Using GPAW with r2SCAN, I obtained shear modulus, Poisson's ratio, elastic constant C12 and formation energy for 7 crystals with the rock-salt structure that contain tellurium. These are listed in the table.

```
crystal  shear modulus (GPa)  Poisson's ratio  C12 (GPa)  formation energy (eV/atom)
PbTe                    26.6           0.2410        5.8                     -0.5025
BaTe                    18.1           0.2525        9.3                     -2.0990
SrTe                    22.4           0.2368       11.4                     -2.0353
LaTe                    23.4           0.3237       14.5                     -1.8349
YTe                     26.3           0.3258       16.5                     -1.5392
CdTe                    23.7           0.3101       35.0                     -0.3906
ZnTe                    27.0           0.3089       40.7                     -0.2299
```

On the whole, a higher formation energy goes with a higher shear modulus in this table. CdTe and PbTe are an exception. CdTe has the higher formation energy (-0.3906 eV/atom against -0.5025 eV/atom). Yet its shear modulus is lower, at 23.7 GPa against 26.6 GPa. Of all the crystals, ZnTe has the highest formation energy, at -0.2299 eV/atom, and BaTe has the lowest, at -2.0990 eV/atom.